We calculated the electron affinity and minimum direct gap for 6 films that contain silicon and collected the results in the table below. The method was PBE+D3(BJ), and the program was VASP 6.6.1. The structures used here came from an earlier relaxation with LDA.

\begin{tabular}{lrrrr}
\hline
crystal & crystal structure & film & electron affinity (eV) & minimum direct gap (eV) \\
\hline
MgSiO3(10-11) & R-3 & 7.8 Å & 2.2 & 3.29 \\
SiC(110) & zinc blende & 4.6 Å, H-capped & 2.6 & 2.85 \\
SiGe3(10-10) & P6\_3mc & 6.8 Å, H-capped & 3.5 & 1.16 \\
SiGeSn2(11-20) & R3m & 8.4 Å, H-capped & 3.7 & 0.98 \\
SiGe2C(11-20) & R3m & 3.5 Å & 4.1 & 0.97 \\
Si2GeN4(010) & P2\_1/m & 4.4 Å & 5.1 & 0.82 \\
\hline
\end{tabular}

The order of the crystals by electron affinity was the exact reverse of their order by minimum direct gap. The largest electron affinity in the table belonged to Si2GeN4(010), with 5.1 eV, and the smallest to MgSiO3(10-11), with 2.2 eV.